**Calculated elastic constant C33 and bulk modulus of crystals of space group P6_3/mmc**

This table contains 8 crystals of space group P6_3/mmc. Their elastic constant C33 and bulk modulus were computed in UPET 0.3.1 with PET-MAD-S 1.6. It should be kept in mind that the mean atomic mass is given by the formula alone.

```
crystal,C33 (GPa),mean atomic mass (u),bulk modulus (GPa)
AlW2N,611.8,102.17,258.8
MoB2,523.3,39.19,248.6
GaMo2,405.9,87.21,193.6
Ti2Al3C4,305.1,24.97,174.1
CaLaSn,64.3,99.23,45.4
Sn,78.4,118.71,38.9
Li2MgSn,61.0,39.22,31.8
Li2MgGa,61.6,26.98,31.7
```

The highest bulk modulus in the table is found for AlW2N (258.8 GPa), the lowest for Li2MgGa (31.7 GPa). Crystals with a higher bulk modulus tend to have a higher elastic constant C33 as well. Against the trend, a higher bulk modulus is found for CaLaSn than for Sn (45.4 GPa and 38.9 GPa), whereas the elastic constant C33 of CaLaSn is lower: 64.3 GPa, compared with 78.4 GPa. For the 3 entries that contain tin, the mean bulk modulus comes to 38.7 GPa. The other entries give a mean of 181.4 GPa.